### Table of formation energy, minimum direct gap and volume per atom for crystals of space group Pm that contain arsenic

The formation energy, minimum direct gap and volume per atom given here for 8 crystals of space group Pm that contain arsenic come from PBEsol calculations in VASP 6.6.1.

<table>
<tr><th>crystal</th><th>formation energy (eV/atom)</th><th>minimum direct gap (eV)</th><th>volume per atom (Å³)</th></tr>
<tr><td>Al8As5P3</td><td>−0.48</td><td>1.240</td><td>21.965</td></tr>
<tr><td>Ga2AsP</td><td>−0.35</td><td>0.994</td><td>21.335</td></tr>
<tr><td>GaAlAs2</td><td>−0.36</td><td>0.878</td><td>22.805</td></tr>
<tr><td>Y2GaAsN4</td><td>−0.78</td><td>0.844</td><td>15.122</td></tr>
<tr><td>Al6SbAsP4</td><td>−0.44</td><td>0.539</td><td>22.153</td></tr>
<tr><td>AlGa2InAs4</td><td>−0.29</td><td>0.457</td><td>24.031</td></tr>
<tr><td>Ga6SbAsP4</td><td>−0.30</td><td>0.444</td><td>21.760</td></tr>
<tr><td>AlGa2BAs4</td><td>−0.14</td><td>0.181</td><td>20.264</td></tr>
</table>

Crystals with a larger minimum direct gap mostly have a lower formation energy. Against this, Ga2AsP has a larger minimum direct gap than Y2GaAsN4 (0.994 eV against 0.844 eV) but a higher formation energy (−0.35 eV/atom against −0.78 eV/atom).